### Volume per atom, effective hole mass and band gap of crystals that contain indium

In this section we compare 12 crystals that contain indium. With PBEsol in VASP 6.6.1, we calculate their volume per atom, effective hole mass and band gap, which the table lists. The column for mean atomic mass needs no calculation, since the formula alone determines it. Measured band gaps are usually larger than those that PBEsol predicts.

| crystal | volume per atom (Å³) | hole mass (mₑ) | band gap (eV) | mean atomic mass (u) |
|---|---|---|---|---|
| Al3InAsP3 (Cm) | 22.193 | 0.30 | 1.391 | 45 |
| Y2Sc2InN5 (R-3m) | 12.698 | 0.41 | 0.486 | 45 |
| Al3GaInAs2P3 (Pm) | 22.276 | 0.28 | 0.933 | 51 |
| Sc4Al2GaInN8 (Cmmm) | 10.542 | 0.28 | 0.777 | 33 |
| ScInBN3 (Cm) | 11.344 | 1.09 | 1.659 | 35 |
| Al2In3P5 (R3m) | 23.343 | 0.24 | 1.142 | 55 |
| Sc2Zn2AlInO8 (Cm) | 11.907 | 0.84 | 1.928 | 35 |
| Al3InCu2Au2Te8 (C2) | 28.864 | 0.13 | 0.445 | 109 |
| Al4GaInN6 (P3m1) | 11.399 | 0.76 | 1.423 | 31 |
| In4Se3S (P2_1) | 24.981 | 0.25 | 0.408 | 91 |
| AlGaIn3P5 (Imm2) | 23.216 | 0.19 | 1.084 | 60 |
| Sc5AlIn2N8 (P2) | 11.209 | 0.65 | 1.266 | 37 |

Of all the crystals here, Sc2Zn2AlInO8 shows the largest band gap, at 1.928 eV, while In4Se3S shows the smallest band gap, at 0.408 eV. As a rule, the table shows a larger band gap for crystals whose effective hole mass is larger. The trend breaks for Y2Sc2InN5 and Al2In3P5. Although the effective hole mass of Y2Sc2InN5 is larger (0.41 mₑ, compared with 0.24 mₑ for Al2In3P5), the band gap of Y2Sc2InN5 is smaller (0.486 eV, compared with 1.142 eV).